Table of Young's modulus, maximum zone-centre phonon frequency without LO shift, Debye temperature and volume per atom for crystals that contain phosphorus

For 10 crystals that contain phosphorus, Young's modulus, maximum zone-centre phonon frequency without LO shift, Debye temperature and volume per atom were calculated with PET-MAD-S 1.6 using UPET 0.3.1. The results are given below.

```
crystal            Young's modulus (GPa)  max. phonon at Γ, no LO shift (cm⁻¹)  elastic Debye temperature (K)  volume per atom (Å³)
Cs2Rb2PI (R-3m)                     8.18                                 169.8                           88.7                 54.26
In3AsP2 (Imm2)                     72.47                                 319.3                          262.5                 26.59
In3BAs2P2 (Cm)                     73.61                                 657.6                          273.0                 22.79
Ga2In4As3P3 (Cm)                   84.94                                 327.7                          290.8                 25.13
GaIn6P7 (R3m)                      81.65                                 361.0                          296.6                 24.94
Ga2AsP (R3m)                      110.23                                 342.4                          364.1                 21.49
Al6InAs6P (Imm2)                   97.22                                 432.4                          366.5                 23.28
Ga5As2P3 (R3m)                    113.01                                 373.8                          374.5                 21.22
SrCaCu2P2 (P-3m1)                 119.94                                 267.4                          405.2                 19.47
Al4GaAs2P3 (Imm2)                 110.83                                 440.7                          439.1                 21.42
```

The data show a tendency for a higher Young's modulus to go with a higher Debye temperature. The tendency does not hold for Ga2In4As3P3 compared with GaIn6P7. Although the Young's modulus of Ga2In4As3P3 is higher (84.94 GPa against 81.65 GPa), its Debye temperature, 290.8 K, is lower than the 296.6 K of GaIn6P7. Of all entries, SrCaCu2P2 has the highest Young's modulus, 119.94 GPa, and Cs2Rb2PI the lowest, 8.18 GPa.